# Crystals of space group P1 and their volumes per atom

So far, 19 crystals of space group P1 have been calculated with PBE in the unnamed code, and their volumes per atom are listed in the table. Unlike the other columns, the mean atomic mass comes from the formula and not from the calculations.

| crystal | mean atomic mass (u) | volume per atom (Å³) |
|---|---|---|
| ZrSi2 | 49.13 | 17.4 |
| Si9N8O6 | 20.04 | 12.5 |
| Zn4SeS3 | 54.58 | 21.0 |
| RbH2 | 29.16 | 21.2 |
| In8O11 | 57.61 | 13.8 |
| InAg2 | 110.19 | 20.1 |
| K | 39.10 | 74.1 |
| CdS5 | 45.45 | 31.7 |
| Cu3Ag2RhIr6 | 138.55 | 14.4 |
| HfIn4SiO6 | 63.49 | 19.3 |
| Ga6In3BP10 | 54.17 | 21.3 |
| AlNi | 42.84 | 12.6 |
| Pt3RhRuOs11 | 180.11 | 14.5 |
| Be3S5 | 23.42 | 16.7 |
| TiH5 | 8.82 | 7.9 |
| Sn2PbS3 | 90.13 | 27.1 |
| MgSi6C6 | 20.38 | 15.8 |
| TiTa3Si8 | 67.95 | 14.6 |
| Cu5Au8Ru7 | 130.05 | 15.2 |

Among these crystals, K has the largest volume per atom (74.1 Å³) and TiH5 the smallest (7.9 Å³). As far as this table goes, knowing the mean atomic mass says little about the volume per atom.